Calculated surface energy and band gap for films with (100) faces that contain arsenic

The table lists surface energy and band gap for 6 films with (100) faces that contain arsenic, all calculated with PBE in VASP.

| crystal | crystal structure | film | surface energy (J/m²) | band gap (eV) |
|---|---|---|---|---|
| RuAs2(100) | Pnnm | 5.5 Å | 1.9 | 0.000 |
| Al2Ga3As3P2(100) | Imm2 | 6.0 Å | 0.7 | 0.420 |
| Al3AsP2(100) | Pmn2_1 | 5.9 Å | 0.9 | 0.384 |
| Ga3BiAs2(100) | I-4m2 | 4.2 Å | 0.3 | 0.567 |
| Nb2As3P(100) | C2/m | 9.2 Å | 0.9 | 0.000 |
| Ga5Sb4As(100) | I-4m2 | 8.7 Å | 0.5 | 0.404 |

The highest surface energy in the table belongs to RuAs2(100) (1.9 J/m²), the lowest surface energy to Ga3BiAs2(100) (0.3 J/m²). Set side by side, surface energy and band gap mostly run against each other, a higher surface energy going with a smaller band gap.

An exception is Al2Ga3As3P2(100) against Ga5Sb4As(100). Its surface energy is higher (0.7 J/m² against 0.5 J/m²), yet its band gap is larger (0.420 eV against 0.404 eV). Mean surface energy: 0.5 J/m² for the 3 crystals that contain gallium, 1.2 J/m² for all others.